### Results for crystals with the fluorite structure: band gaps

This page collects calculated band gaps for 8 crystals with the fluorite structure. The calculations used PBE+D3(BJ) as implemented in VASP 6.6.1. The mean atomic mass is not a calculated result. It follows from the formula.

```
crystal,mean atomic mass (u),band gap (eV)
SrCl2,52.8,5.35
CoSi2,38.4,0.00
BaF2,58.4,6.67
NiSi2,38.3,0.00
CaF2,26.0,7.25
PbF2,81.7,4.42
PbO2,79.7,0.00
ZrO2,41.1,3.36
```

Among the 3 crystals that contain fluorine, the band gap averages 6.11 eV. The other crystals average 1.74 eV. The mean atomic mass and the band gap show no clear relation in this table.